Computed Poisson's ratio, shear modulus, elastic constant C11 and effective hole mass for a set of crystals that contain magnesium

Here we look at 6 crystals that contain magnesium. Their Poisson's ratio, shear modulus, elastic constant C11 and effective hole mass, as listed below, are results of calculations with r2SCAN+D3(BJ), performed in VASP 6.6.1.

```
crystal  structure  Poisson's ratio  shear modulus (GPa)  C11 (GPa)  hole mass (mₑ)
MgSiAs2      I-42d           0.2963                 32.3      109.8             0.3
Mg3P2        P-3m1           0.2900                 34.0      132.0             0.4
MgO      rock salt           0.1787                144.2      338.8             0.9
MgSnAs2      I-42d           0.3057                 25.1       77.6             0.2
MgGeAs2      I-42d           0.2969                 29.6       95.7             0.2
MgI2     CdI2 type           0.2428                 10.5       50.1             0.8
```

In most cases, a crystal whose effective hole mass is larger has a Poisson's ratio that is lower. The 3 crystals that contain arsenic have a mean effective hole mass of 0.2 mₑ, while the others have a mean of 0.7 mₑ.